For 7 crystals with the rutile structure, we report the density, formation energy and lattice parameter a as obtained from calculations with r2SCAN, run in VASP 6.6.1. The mean atomic mass is included for reference and comes from the formula, not from the calculations.

```
crystal	density (g/cm³)	formation energy (eV/atom)	a (Å)	mean atomic mass (u)
PtO2	11.43	-0.5991	4.546	76
PbSe2	6.52	0.0312	6.668	122
CaBr2	3.27	-2.4257	6.814	67
CaGe2	3.14	0.0510	5.665	62
CaC2	2.05	-0.1674	4.409	21
Li2O	1.77	-1.9690	4.278	10
CaSi2	1.67	0.3410	5.609	32
```

Among the crystals listed, the largest lattice parameter a belongs to CaBr2 (6.814 Å) and the smallest lattice parameter a to Li2O (4.278 Å). As a rule, though not without exceptions, the crystals whose lattice parameter a is larger are also those whose mean atomic mass is higher. One departure from this trend is CaGe2: its lattice parameter a of 5.665 Å is larger than that of PtO2 (4.546 Å), yet its mean atomic mass, 62 u, is lower than the 76 u of PtO2. The lattice parameter a increases throughout the series CaC2 4.409 Å, CaSi2 5.609 Å, CaGe2 5.665 Å, in which only one element changes, going down its group.